### Crystals of two elements and their computed density, maximum zone-centre phonon frequency without LO shift and minimum optical phonon frequency

I calculated the density, maximum zone-centre phonon frequency without LO shift and minimum optical phonon frequency of 7 crystals of two elements with r2SCAN+rVV10, using VASP, and put the results in the table below.

| crystal | structure | density (g/cm³) | max. phonon at Γ, no LO shift (cm⁻¹) | min. optical phonon at Γ (cm⁻¹) |
|---|---|---|---|---|
| SnTe | R3m | 6.4 | 70.33 | 45.2 |
| CdI2 | CdI2 type | 5.6 | 134.62 | 57.6 |
| PbSe | Cmcm | 8.3 | 143.13 | 21.5 |
| AuI | P4_2/ncm | 8.3 | 199.54 | 17.7 |
| TiS2 | P6_3/mmc | 3.2 | 407.54 | 24.9 |
| AlS | R-3m | 2.2 | 502.04 | 92.3 |
| BN | P6_3/mmc | 2.3 | 1367.81 | 54.4 |

Crystals with a higher density mostly have a lower minimum optical phonon frequency, though not in every case. One case that doesn't fit is SnTe compared with TiS2. The density of SnTe is 6.4 g/cm³ and that of TiS2 is 3.2 g/cm³, but the minimum optical phonon frequency of SnTe (45.2 cm⁻¹) is higher than the 24.9 cm⁻¹ of TiS2.